# Calculated density of states near the Fermi level and maximum atomic spin moment for films that contain oxygen

This table lists density of states near the Fermi level and maximum atomic spin moment for 20 films that contain oxygen, all calculated with r2SCAN in VASP 6.6.1. The atomic positions and cells were relaxed with PBEsol first.

```
crystal            crystal structure                     film  DOS within 0.2 eV of the Fermi level (states/eV per atom)  max. spin moment of an atom (μB)
Ce2O3(0001)                        –   12 Å, O at the surface                                                      1.426                               0.9
VAlO3(0001)                      R-3                    9.1 Å                                                      0.615                               1.8
Nd2CuO4(100)                  I4/mmm                    3.9 Å                                                      0.553                               2.6
Ce2SeO2(0001)                      –  12 Å, Se at the surface                                                      0.552                               0.9
Ni3S2O(001)                        –   14 Å, O at the surface                                                      0.545                               1.3
Ti8V4C3O3(110)                     –    7 Å, V at the surface                                                      0.517                               2.0
Ti8Mn4C3O3(110)                    –   7 Å, Mn at the surface                                                      0.509                               3.7
Ir3Ru3Se2O10(010)                  –  10 Å, Se at the surface                                                      0.468                               0.8
Ti8Cr4C3O3(110)                    –   7 Å, Cr at the surface                                                      0.418                               3.1
Cr5Se4O6(001)                      –   7 Å, Se at the surface                                                      0.411                               2.8
Fe2O3(10-11)                    R-3c                    5.8 Å                                                      0.362                               3.2
V5Se2O8(100)                       –  11 Å, Se at the surface                                                      0.361                               1.4
Ti3Nb3Se2O10(100)                  –  10 Å, Se at the surface                                                      0.356                               0.8
Ti3O5(001)                      Cmcm                   14.9 Å                                                      0.338                               0.5
VO2(001)                      rutile                    7.0 Å                                                      0.335                               1.0
Cu3SeO2(101)                       –   8 Å, Se at the surface                                                      0.323                               0.5
TiNbO4(010)                     Pnc2                    4.7 Å                                                      0.293                               0.6
TiCoO3(0001)                     R-3                   18.4 Å                                                      0.286                               2.7
Cr5S4O6(001)                       –    7 Å, S at the surface                                                      0.283                               2.8
TiVO4(100)                   P-42_1m                    4.6 Å                                                      0.250                               0.9
```

If you only looked at density of states near the Fermi level, you'd call Fe2O3(10-11) (0.362 states/eV per atom) and V5Se2O8(100) (0.361 states/eV per atom) alike. Their maximum atomic spin moment of 3.2 μB and 1.4 μB says otherwise. If you try to line up density of states near the Fermi level against maximum atomic spin moment here, no pattern really shows up. Averaged over the 3 crystals that contain carbon, maximum atomic spin moment comes to 2.9 μB. For all the others it's 1.5 μB.